### Computed volume per atom, shear modulus and formation energy of crystals that contain arsenic

The values of volume per atom, shear modulus and formation energy shown here for 10 crystals that contain arsenic come from MACE-MPA-0 calculations carried out in MACE 0.3.16.

| crystal | structure | volume per atom (Å³) | shear modulus (GPa) | formation energy (eV/atom) |
|---|---|---|---|---|
| TaAs | NiAs type | 17.25 | 111 | -0.46 |
| Zr10SiSb6As | P-31m | 21.20 | 73 | -0.83 |
| ScAsO4 | I4_1/amd | 12.12 | 64 | -2.40 |
| Nb2AsPO10 | P-4m2 | 13.34 | 46 | -2.31 |
| YSc2Al2As5 | R3m | 20.56 | 37 | -0.84 |
| GaNiPdAs | Pmn2_1 | 15.29 | 36 | -0.39 |
| In4As3P | I-42m | 28.82 | 23 | -0.25 |
| InAs | wurtzite | 29.74 | 22 | -0.26 |
| Ca2Mg4Bi3As | Cm | 28.87 | 22 | -0.62 |
| Na5Sr2As3 | I4/mmm | 28.06 | 14 | -0.60 |

The shear modulus ranges from 14 GPa for Na5Sr2As3 up to 111 GPa for TaAs. The volume per atom and the shear modulus run roughly against each other in this table, in that a larger volume per atom usually comes with a lower shear modulus.

One exception is Zr10SiSb6As against GaNiPdAs: Zr10SiSb6As has the larger volume per atom (21.20 Å³ against 15.29 Å³), yet its shear modulus is higher, at 73 GPa compared with 36 GPa. Another counter-example: although TaAs has a larger volume per atom than ScAsO4 (17.25 Å³ and 12.12 Å³ respectively), its shear modulus is higher, at 111 GPa compared with 64 GPa.